The volume per atom, maximum zone-centre phonon frequency without LO shift and Fermi velocity of 6 crystals of space group R-3m were obtained from r2SCAN calculations run in the unnamed code, and the results are tabulated here.

```
crystal,volume per atom (Å³),"max. phonon at Γ, no LO shift (cm⁻¹)",mean Fermi velocity (×10⁵ m/s)
CoNiO2,9.41,753.96,4.104
Al2PN,11.83,512.91,8.283
HfNbC2,11.81,699.40,6.721
TiTaSi2,16.63,383.71,4.391
AgPt,16.02,178.80,9.018
Sr2N,29.80,368.56,5.196
```

In most cases, a larger volume per atom went with a lower maximum zone-centre phonon frequency without LO shift. TiTaSi2 and AgPt went against this. With a volume per atom of 16.63 Å³, TiTaSi2 exceeded AgPt, at 16.02 Å³, yet the maximum zone-centre phonon frequency without LO shift of TiTaSi2 was 383.71 cm⁻¹ and thus higher than the 178.80 cm⁻¹ of AgPt. The volume per atom ranged from 9.41 Å³ for CoNiO2 to 29.80 Å³ for Sr2N.